The values in the following table are density and minimum optical phonon frequency for 11 crystals of space group Cmcm, all computed with PET-OMAD-S in UPET 0.3.1.

| crystal | density (g/cm³) | min. optical phonon at Γ (cm⁻¹) |
|---|---|---|
| CaGe | 3.9 | 89 |
| Al2Cu | 4.6 | 84 |
| BaSi | 4.5 | 63 |
| BaGe | 5.5 | 61 |
| CaSn | 4.5 | 58 |
| Cu2AuSn | 11.9 | 56 |
| BaSn | 5.6 | 50 |
| Li2AuP | 6.2 | 46 |
| SrPb | 6.9 | 36 |
| InBr | 5.3 | 22 |
| MgHf | 7.8 | −26 |

In most pairs of crystals, the one with the higher minimum optical phonon frequency has the lower density. For Cu2AuSn and InBr the order is different: Cu2AuSn has the higher minimum optical phonon frequency (56 cm⁻¹ versus 22 cm⁻¹), while its density (11.9 g/cm³) is higher than that of InBr (5.3 g/cm³). Negative entries in the phonon frequency table are how imaginary frequencies are listed here. Where one appears, the structure is not stable in the form that was computed.